**Computed change in volume per atom, distance to the site's neighbours and maximum gap near the Fermi level of point defects in crystals that contain titanium**

The calculations covered 11 point defects in crystals that contain titanium. They were done in VASP 6.6.1 with PBEsol. The table records the change in volume per atom, distance to the site's neighbours and maximum gap near the Fermi level for each.

<table>
<tr><th>crystal</th><th>crystal structure</th><th>defect</th><th>change in volume (%)</th><th>mean distance to neighbours (Å)</th><th>max. gap near the Fermi level (eV)</th></tr>
<tr><td>SrTiO3</td><td>cubic perovskite</td><td>25% Gd</td><td>8.98</td><td>2.14</td><td>2.17</td></tr>
<tr><td>Ti2AlNi2Sb</td><td>R3m</td><td>Zr-doped, cell of 24 atoms</td><td>1.58</td><td>2.77</td><td>0.47</td></tr>
<tr><td>TiSi6C7</td><td>R3m</td><td>4.76% B</td><td>0.95</td><td>2.00</td><td>0.26</td></tr>
<tr><td>MgTiO3</td><td>R-3</td><td>4.17% N</td><td>0.58</td><td>2.08</td><td>2.25</td></tr>
<tr><td>ZrTi2Pb3O9</td><td>P4mm</td><td>Bi-doped, cell of 30 atoms</td><td>-0.05</td><td>2.33</td><td>1.92</td></tr>
<tr><td>ZrTiO4</td><td>Pnc2</td><td>Hf-doped, cell of 24 atoms</td><td>-0.14</td><td>2.07</td><td>3.14</td></tr>
<tr><td>TiSi5C6</td><td>P3m1</td><td>20% P</td><td>-0.68</td><td>1.86</td><td>0.44</td></tr>
<tr><td>TiMnO3</td><td>R3c</td><td>V-doped, cell of 40 atoms</td><td>-0.72</td><td>1.97</td><td>0.31</td></tr>
<tr><td>TiC</td><td>zinc blende</td><td>12.5% N</td><td>-1.34</td><td>2.00</td><td>0.34</td></tr>
<tr><td>Sr2HfTiO6</td><td>I4/m</td><td>Ni-doped, cell of 40 atoms</td><td>-1.49</td><td>1.90</td><td>1.16</td></tr>
<tr><td>Ba2TiSnO6</td><td>P4mm</td><td>Ni-doped, cell of 40 atoms</td><td>-2.69</td><td>1.96</td><td>1.73</td></tr>
</table>

We saw a tendency in the table. Where the change in volume per atom was larger, the distance to the site's neighbours was mostly larger too. An exception appeared with TiSi6C7 with 4.76% B. Its change in volume per atom of 0.95 % exceeded the -0.05 % of Bi-doped ZrTi2Pb3O9. Its distance to the site's neighbours of 2.00 Å was nonetheless smaller than that of Bi-doped ZrTi2Pb3O9, which was 2.33 Å. Likewise, TiSi5C6 with 20% P did not follow the pattern when set against TiC with 12.5% N. Its change in volume per atom was larger: -0.68 % compared with -1.34 %. Its distance to the site's neighbours was nevertheless smaller: 1.86 Å compared with 2.00 Å.